Computed density of states near the Fermi level and work function of selected films with (110) faces

This table holds calculated density of states near the Fermi level and work function for 12 films with (110) faces. The calculations used optB88-vdW as implemented in CP2K 2026.2. Before these calculations, each structure was relaxed with PBEsol.

```
crystal       crystal structure                    film  DOS within 0.2 eV of the Fermi level (states/eV per atom)  work function (eV)
AlPt(110)                     –  9 Å, Al at the surface                                                      0.391                4.90
AlPt2Si(110)                  –  9 Å, Si at the surface                                                      0.409                5.13
TaTe3S(110)                   –   9 Å, S at the surface                                                      0.475                4.37
TiWSi4(110)                F222                   4.0 Å                                                      0.485                4.32
NaAuPb(110)                Fmmm                   4.9 Å                                                      0.551                3.64
PdSe2(110)                 Pa-3                   9.0 Å                                                      0.556                5.08
WMoSi4(110)              P4/mmm                   6.8 Å                                                      0.604                4.40
LaSe(110)                     –  8 Å, La at the surface                                                      0.613                2.75
W2MoSi6(110)             I4/mmm                   6.8 Å                                                      0.652                4.47
MoSiGe(110)                I4mm                   6.9 Å                                                      0.686                4.47
W3Mo4(110)                 C2/m                  12.9 Å                                                      0.740                4.59
Pd(110)                     fcc                  12.3 Å                                                      2.213                5.15
```

Of all entries, Pd(110) shows the highest density of states near the Fermi level (2.213 states/eV per atom) and AlPt(110) the lowest density of states near the Fermi level (0.391 states/eV per atom). In this set, the work function is no guide to the density of states near the Fermi level. AlPt2Si(110) and Pd(110) have nearly the same work function (5.13 eV and 5.15 eV) but clearly different density of states near the Fermi level (0.409 states/eV per atom and 2.213 states/eV per atom).